The gap between filled and empty levels and maximum shift of a host atom below were calculated for 7 point defects in crystals that contain lead with PBE, using Quantum ESPRESSO 7.5.

```
crystal    crystal structure                                                                 defect  gap between filled and empty levels (eV)  max. shift of a host atom (Å)
PbS                   I4/mmm  S vacancy, +2.25% biaxial strain in the (001) plane, cell of 31 atoms                                      0.00                            0.0
PbSbBrO2                I4mm                                           Sb vacancy, cell of 24 atoms                                      0.00                            0.4
BaHf2PbO6               Pmm2                                      Ba interstitial, cell of 31 atoms                                      0.36                            3.2
Pb2SeS                  R-3m                                       S interstitial, cell of 29 atoms                                      0.19                            1.0
PbTiO3                  P4mm  Pb vacancy, +0.5% biaxial strain in the (001) plane, cell of 29 atoms                                      0.00                            0.2
PbSe               rock salt                                           Pb vacancy, cell of 31 atoms                                      0.00                            0.1
Si5PbC6                 P3m1                              C vacancy (site 3 of 6), cell of 35 atoms                                      0.00                            0.3
```

Crystals with a larger gap between filled and empty levels mostly have a larger maximum shift of a host atom as well. The Ba interstitial in BaHf2PbO6 has the largest maximum shift of a host atom in the table, 3.2 Å, and the S vacancy in PbS the smallest maximum shift of a host atom, 0.0 Å.